## Substitution energy and density of states near the Fermi level computed for point defects in crystals that contain tellurium

The table listed the substitution energy and density of states near the Fermi level of 8 point defects in crystals that contain tellurium, calculated with r2SCAN+rVV10 in VASP.

```
crystal,crystal structure,defect,substitution energy (eV),DOS within 0.4 eV of the Fermi level (states/eV per atom)
Ge2Sb2Te5,P-3m1,"Si-doped, cell of 36 atoms",1.0,0.26
InGe2SbTe5,P3m1,"Bi-doped, cell of 36 atoms",0.7,0.27
In2Te3,R-3m,"Re-doped, cell of 35 atoms",1.7,0.32
Ge3Bi2Te6,R3m,"I-doped, cell of 33 atoms",0.2,0.32
TiMoTe2Se2,P3m1,"Bi-doped, cell of 24 atoms",2.6,0.38
SiTe2,CdI2 type,"Cu-doped, cell of 27 atoms",0.1,0.39
NiTeSe,P3m1,"Co-doped, cell of 27 atoms",0.1,0.43
Zr2TiWTe8,P-1,"Sc-doped, cell of 36 atoms",-0.4,0.48
```

- The crystals with the higher density of states near the Fermi level generally had the lower substitution energy.
- Not every crystal followed this tendency. Bi-doped TiMoTe2Se2, with a density of states near the Fermi level of 0.38 states/eV per atom, had a higher density of states near the Fermi level than Bi-doped InGe2SbTe5 (0.27 states/eV per atom), yet its substitution energy of 2.6 eV was higher than the 0.7 eV of Bi-doped InGe2SbTe5.
- A mean density of states near the Fermi level of 0.28 states/eV per atom was found for the 3 crystals that contain germanium, compared with 0.40 states/eV per atom for the remainder.
- The highest density of states near the Fermi level was calculated for Sc-doped Zr2TiWTe8, at 0.48 states/eV per atom, and the lowest density of states near the Fermi level for Si-doped Ge2Sb2Te5, at 0.26 states/eV per atom.

Each defect was neutral, and its energy was referred to atoms exchanged with the pure elements.